The effective hole mass, volume per atom and effective electron mass of crystals of space group R3m

For this part of the work we calculated the effective hole mass, volume per atom and effective electron mass of 7 crystals of space group R3m, using PBEsol as implemented in Quantum ESPRESSO 7.5, and the results are collected in the table below.

| crystal | hole mass (mₑ) | volume per atom (Å³) | electron mass (mₑ) |
|---|---|---|---|
| HfSnO3 | 0.9 | 14.2 | 0.38 |
| ZnSe | 0.2 | 22.3 | 0.09 |
| NaSbSeO | 1.1 | 19.1 | 0.30 |
| Al3Ga2As3P2 | 0.2 | 21.8 | 0.33 |
| GaAlSb2 | 0.1 | 28.9 | 0.03 |
| Si3Ge5 | 0.1 | 21.7 | 0.27 |
| Zn3AlInO6 | 1.1 | 11.4 | 0.23 |

On the whole, crystals with a larger volume per atom tend to have a smaller effective hole mass, although the trend is not without exceptions. This tendency does not hold everywhere. ZnSe has a larger volume per atom than Si3Ge5 (22.3 Å³ against 21.7 Å³), yet its effective hole mass of 0.2 mₑ is larger than the 0.1 mₑ of Si3Ge5. Of all the entries, GaAlSb2 shows the largest volume per atom, namely 28.9 Å³, and Zn3AlInO6 the smallest, namely 11.4 Å³. If we group together the 3 crystals that contain oxygen, their mean volume per atom comes to 14.9 Å³, while the other crystals average 23.7 Å³.